Crystals that contain bismuth: volume per atom and maximum zone-centre phonon frequency without LO shift

The volume per atom and maximum zone-centre phonon frequency without LO shift were calculated for 10 crystals that contain bismuth. The method is PET-OMat-S. The program is UPET. The calculations do not give the mean atomic mass. The formula does.

| crystal | structure | mean atomic mass (u) | volume per atom (Å³) | max. phonon at Γ, no LO shift (cm⁻¹) |
|---|---|---|---|---|
| AlFeBi2O6 | Fm-3m | 60 | 11.0 | 760.34 |
| NbBiO4 | Cmmm | 61 | 14.7 | 716.49 |
| BiSbO4 | P-4m2 | 66 | 13.1 | 540.20 |
| KHf2BiO6 | Amm2 | 70 | 14.4 | 749.72 |
| AlBiAsP | R3m | 85 | 27.9 | 406.20 |
| LaBiS3 | P3m1 | 89 | 26.5 | 246.12 |
| Cu3Bi | Fm-3m | 100 | 16.3 | 125.56 |
| InBiTeS2 | Imm2 | 103 | 38.8 | 298.55 |
| PdBi | NiAs type | 158 | 23.3 | 155.03 |
| SnBi | I-4m2 | 164 | 31.7 | 75.36 |

The mean atomic mass and the maximum zone-centre phonon frequency without LO shift tend to move in opposite directions. A higher mean atomic mass mostly goes with a lower maximum zone-centre phonon frequency without LO shift. One exception is KHf2BiO6. It has a higher mean atomic mass than NbBiO4 (70 u against 61 u), but a higher maximum zone-centre phonon frequency without LO shift (749.72 cm⁻¹ against 716.49 cm⁻¹).

Mean maximum zone-centre phonon frequency without LO shift of the 4 crystals that contain oxygen: 691.69 cm⁻¹. Mean maximum zone-centre phonon frequency without LO shift of the others: 217.80 cm⁻¹. The maximum zone-centre phonon frequency without LO shift ranges from 75.36 cm⁻¹ for SnBi to 760.34 cm⁻¹ for AlFeBi2O6.